We calculated the minimum direct gap, electron affinity and ionisation energy of 6 sheets that contain tungsten with r2SCAN+rVV10, using VASP, and list them in the following table. Crystal structures were taken from earlier rev-vdW-DF2 relaxations.

| crystal | form | minimum direct gap (eV) | electron affinity (eV) | ionisation energy (eV) |
|---|---|---|---|---|
| WMoTe4 | 2 layers | 1.11 | 3.83 | 4.900 |
| WTe2 | 4 layers | 1.13 | 3.77 | 4.779 |
| WTeSe | 2 layers | 1.21 | 3.77 | 4.948 |
| WMoSe4 | 2 layers | 1.48 | 3.94 | 5.322 |
| WSe2 | single layer | 1.74 | 3.57 | 5.309 |
| WS2 | 5 layers | 1.94 | 4.14 | 5.354 |

Crystals with a higher ionisation energy tend to have a larger minimum direct gap as well. The trend does not hold for WMoTe4 and WTe2, among others: WMoTe4 has the higher ionisation energy of the two (4.900 eV against 4.779 eV) but a smaller minimum direct gap (1.11 eV against 1.13 eV).